For 11 crystals that contain gallium, the table shows formation energy, density and mean nearest-neighbour distance. These are results of PBE+D3(BJ) calculations run in SIESTA 5.4.2.

```
crystal        structure  formation energy (eV/atom)  density (g/cm³)  mean nearest-neighbour distance (Å)
Ga2In2TeSe3         P3m1                       -0.43             5.38                               2.6214
AlGaIn2Sb3As        Amm2                       -0.11             5.20                               2.6201
GaInSe2           Pmn2_1                       -0.54             5.16                               2.5342
Ga4Te2SeS           P3m1                       -0.46             5.03                               2.5092
GaSe               P-6m2                       -0.59             4.90                               2.4816
GaInAsP       I2_12_12_1                       -0.26             4.93                               2.4595
Ga5As4P              R3m                       -0.33             4.96                               2.4407
ZnGa2Se4            Ama2                       -0.60             5.09                               2.4388
GaInAsN       I2_12_12_1                       -0.09             5.89                               2.2063
AlGaO3              R-3c                       -2.42             5.14                               1.8648
Zn3GaBN4              Cc                       -0.21             5.00                               1.7718
```

In this set, the formation energy does not follow the density in any clear way. The density hardly differs between GaInSe2 and AlGaO3, 5.16 g/cm³ and 5.14 g/cm³. Their formation energy does: -0.54 eV/atom and -2.42 eV/atom.